# Maximum shift of a host atom, defect formation energy and density of states near the Fermi level of point defects in crystals that contain aluminium

The table below lists the maximum shift of a host atom, defect formation energy and density of states near the Fermi level of 7 point defects in crystals that contain aluminium, all calculated with PBEsol in Quantum ESPRESSO.

| crystal | crystal structure | defect | max. shift of a host atom (Å) | defect formation energy (eV) | DOS within 0.4 eV of the Fermi level (states/eV per atom) |
|---|---|---|---|---|---|
| AlRu | CsCl type | Ru-on-Al antisite, cell of 32 atoms | 0.018 | 3.6 | 0.814 |
| NbAlRu2 | Heusler | Ru vacancy, cell of 31 atoms | 0.083 | 2.6 | 0.324 |
| Al2Au | antifluorite | Al interstitial, cell of 25 atoms | 0.111 | 2.0 | 0.246 |
| Zr4Al2CN | P-3m1 | Zr-on-Al antisite, cell of 32 atoms | 0.088 | 1.2 | 0.494 |
| NbAlWC | P6_3mc | Al-on-W antisite, cell of 32 atoms | 0.034 | 0.8 | 0.420 |
| Ti2Al5 | R-3m | Al vacancy (site 3 of 3), cell of 27 atoms | 0.079 | 0.8 | 0.681 |
| AlNiCu | P3m1 | Cu-on-Ni antisite, cell of 27 atoms | 0.032 | 0.2 | 0.542 |

In this set, the maximum shift of a host atom was largest for the Al interstitial in Al2Au, with 0.111 Å, and smallest for the Ru-on-Al antisite in AlRu, with 0.018 Å. On the whole, the maximum shift of a host atom was smaller where the density of states near the Fermi level was higher, although the tendency was not strict. Against this tendency, the Zr-on-Al antisite in Zr4Al2CN had a higher density of states near the Fermi level than the Ru vacancy in NbAlRu2 (0.494 states/eV per atom against 0.324 states/eV per atom) but a maximum shift of a host atom that was larger (0.088 Å against 0.083 Å). The defect energies were for neutral defects, with atoms added or removed by exchange with the pure elements.